### Films with (11-20) faces compared by electron affinity, minimum direct gap and ionisation energy

We use CP2K to calculate, with LDA, the electron affinity, minimum direct gap and ionisation energy of 12 films with (11-20) faces. The table collects the results. Before these calculations, we relax the crystal structures with PBEsol.

```
crystal,crystal structure,film,electron affinity (eV),minimum direct gap (eV),ionisation energy (eV)
Al2Ga2InAs5(11-20),R3m,6.1 Å,4.934,0.45,5.189
Al4AsP3(11-20),R3m,9.8 Å,4.847,1.09,5.684
SiGeSn2(11-20),R3m,"8.6 Å, H-capped",3.515,1.16,4.487
Zn2Hg3Te4Se(11-20),R3m,6.6 Å,4.043,1.21,5.251
Ga5As4P(11-20),R3m,7.9 Å,4.135,1.33,5.083
GaAlSb2(11-20),R3m,4.3 Å,3.961,1.37,5.137
SiGe3(11-20),P3m1,"9.9 Å, H-capped",3.096,1.38,4.269
GaInP2(11-20),R3m,8.0 Å,4.234,1.49,5.463
Ga2InSbAs2(11-20),P3m1,4.2 Å,3.857,1.54,5.137
AlInO3(11-20),R3c,7.7 Å,5.248,1.68,6.930
AlGa2As2P(11-20),P3m1,4.0 Å,3.837,1.88,5.556
SiGe3Sn2(11-20),P3m1,"4.2 Å, H-capped",3.012,2.05,4.857
```

The ionisation energy ranges from 4.269 eV for SiGe3(11-20) to 6.930 eV for AlInO3(11-20). Where the electron affinity is larger, the ionisation energy tends to be higher too. Ga5As4P(11-20) and AlGa2As2P(11-20) break the tendency. The electron affinity is larger for Ga5As4P(11-20) (4.135 eV, against 3.837 eV), while the ionisation energy is lower for Ga5As4P(11-20) (5.083 eV, against 5.556 eV).